We start from a table of 12 sheets that contain gallium. For each one it gives the ionisation energy and band gap, as calculated with HSE06@PBE in GPAW. A relaxation with r2SCAN+D3(BJ) preceded these calculations and provided the crystal structures.

```json
[
  {"crystal": "Ga5InTe6", "form": "2 layers", "ionisation energy (eV)": 5.3, "band gap (eV)": 1.872},
  {"crystal": "AlGaTe2", "form": "2 layers", "ionisation energy (eV)": 5.5, "band gap (eV)": 1.981},
  {"crystal": "GaSe", "form": "4 layers", "ionisation energy (eV)": 5.6, "band gap (eV)": 1.984},
  {"crystal": "GaIn3Te4", "form": "single layer", "ionisation energy (eV)": 5.7, "band gap (eV)": 2.006},
  {"crystal": "Ga4TeSe3", "form": "2 layers", "ionisation energy (eV)": 5.8, "band gap (eV)": 2.019},
  {"crystal": "Ga2In4TeSe5", "form": "single layer", "ionisation energy (eV)": 5.9, "band gap (eV)": 1.834},
  {"crystal": "GaIn2Se3", "form": "2 layers", "ionisation energy (eV)": 6.0, "band gap (eV)": 1.876},
  {"crystal": "Ga3InSe4", "form": "2 layers", "ionisation energy (eV)": 6.0, "band gap (eV)": 2.060},
  {"crystal": "Ga3In3Se4S2", "form": "single layer", "ionisation energy (eV)": 6.3, "band gap (eV)": 2.419},
  {"crystal": "Ga2SeS", "form": "single layer", "ionisation energy (eV)": 6.4, "band gap (eV)": 3.113},
  {"crystal": "GaS", "form": "parallel, S over S", "ionisation energy (eV)": 6.6, "band gap (eV)": 3.016},
  {"crystal": "GaTeCl", "form": "2 layers", "ionisation energy (eV)": 7.0, "band gap (eV)": 3.085}
]
```

In this set, no crystal has a band gap above that of Ga2SeS (3.113 eV), and none has one below that of Ga2In4TeSe5 (1.834 eV). Crystals with a higher ionisation energy mostly have a larger band gap as well. A case that runs against it is Ga2In4TeSe5, whose ionisation energy of 5.9 eV exceeds the 5.5 eV of AlGaTe2, while its band gap of 1.834 eV is smaller than the value for AlGaTe2, 1.981 eV. Averaged over the 3 crystals that contain sulfur, the band gap is 2.849 eV, against 2.080 eV for the remaining crystals.